# Calculated defect formation energy and gap between filled and empty levels of point defects in crystals that contain silicon

Listed below are 10 point defects in crystals that contain silicon together with their defect formation energy and gap between filled and empty levels. Each value comes from a calculation with PBEsol in GPAW.

```
crystal    crystal structure                                                                     defect  defect formation energy (eV)  gap between filled and empty levels (eV)
SiGe7                   P3m1                                        Ge-on-Si antisite, cell of 72 atoms                          -0.1                                     0.000
SiGe3                  P-6m2                                 Ge vacancy (site 2 of 3), cell of 31 atoms                           2.1                                     0.000
Si2GeSn                 Pmm2                                               Ge vacancy, cell of 31 atoms                           2.1                                     0.000
Mg2SiSnN4                I-4                          Si-on-Mg antisite (site 2 of 2), cell of 40 atoms                           2.3                                     0.000
Si7Sn                     Pm        Sn vacancy, −1% biaxial strain in the (001) plane, cell of 31 atoms                           2.1                                     0.000
Si14GeSn               P-42m                                 Si vacancy (site 1 of 5), cell of 31 atoms                           3.0                                     0.000
SiC                      R3m                           Si-on-C antisite (site 2 of 5), cell of 40 atoms                           5.1                                     0.232
SnSiO4               P-42_1m                                  O vacancy (4-fold site), cell of 23 atoms                           4.0                                     2.522
Si2N2O                Cmc2_1                                           H interstitial, cell of 41 atoms                           2.4                                     2.855
SiO2                    Pnnm  O interstitial, +0.8% biaxial strain in the (100) plane, cell of 25 atoms                           5.2                                     5.158
```

The highest defect formation energy in the table belongs to the O interstitial in SiO2 (5.2 eV), and the lowest belongs to the Ge-on-Si antisite in SiGe7 (-0.1 eV). In most cases, a higher defect formation energy goes together with a larger gap between filled and empty levels. One exception: the Si-on-C antisite in SiC has a higher defect formation energy than the H interstitial in Si2N2O (5.1 eV against 2.4 eV), while the gap between filled and empty levels of the Si-on-C antisite in SiC is smaller (0.232 eV against 2.855 eV). The energies listed assume neutral defects and atoms exchanged with the pure elements.